## How crystals that contain indium compare: formation energy and shear modulus

Here are 10 crystals that contain indium with their formation energy and shear modulus. None of these numbers were measured. They come from PET-OMAD-S calculations run in UPET.

```
crystal            formation energy (eV/atom)  shear modulus (GPa)
GaIn4SbAs4 (R3m)                        -0.18                 26.1
Ga4InSb2As3 (Cm)                        -0.20                 29.1
AlIn4As5 (R3m)                          -0.23                 26.0
AlGa2InAs4 (Cm)                         -0.30                 32.0
AlGaInP3 (P3m1)                         -0.37                 36.4
Sc3GaIn4N8 (P3m1)                       -0.72                 50.6
Sc4In3N7 (R3m)                          -1.11                115.3
Sc3GaInN5 (R3m)                         -1.23                 97.9
Sc2Al2InN5 (C2/m)                       -1.26                141.0
Sc3InN4 (Pm-3m)                         -1.48                136.8
```

In most cases, the crystal with the higher shear modulus has the lower formation energy. Not every crystal fits. GaIn4SbAs4 has a higher shear modulus than AlIn4As5, 26.1 GPa against 26.0 GPa. Yet its formation energy is higher, -0.18 eV/atom against -0.23 eV/atom. The shear modulus ranges from 26.0 GPa for AlIn4As5 up to 141.0 GPa for Sc2Al2InN5. Group the crystals by whether they contain scandium. The 5 that do have a mean shear modulus of 108.3 GPa. The others have 29.9 GPa.

Keep in mind that a calculated crystal is not always a real one. These results do not show whether each can be made, and some exist only on paper.